All values of density and mean nearest-neighbour distance in the table refer to 10 crystals of space group P2 and were computed with MACE at the MACE-MPA-0 level.

| crystal | density (g/cm³) | mean nearest-neighbour distance (Å) |
|---|---|---|
| Hf3SiGe2O12 | 4.31 | 1.77 |
| Li2ZnGe2O6 | 3.32 | 1.81 |
| HfTi3O8 | 5.65 | 1.90 |
| HfTi2GeO8 | 5.41 | 1.94 |
| YTaNbAlO8 | 6.01 | 1.95 |
| HfTiVMoO8 | 5.33 | 1.98 |
| Hf2TiSnO8 | 6.64 | 2.02 |
| ZrHfSn2O8 | 7.04 | 2.06 |
| HfMn3Fe3SiGe5 | 8.38 | 2.49 |
| TaNbSi4 | 7.34 | 2.59 |

In general, a higher density goes along with a larger mean nearest-neighbour distance in this set. For HfTi3O8 and HfTiVMoO8 the tendency does not hold. With 5.65 g/cm³, the density of HfTi3O8 is higher than the 5.33 g/cm³ of HfTiVMoO8, yet its mean nearest-neighbour distance, 1.90 Å, is smaller than 1.98 Å. The mean nearest-neighbour distance ranges from 1.77 Å for Hf3SiGe2O12 to 2.59 Å for TaNbSi4.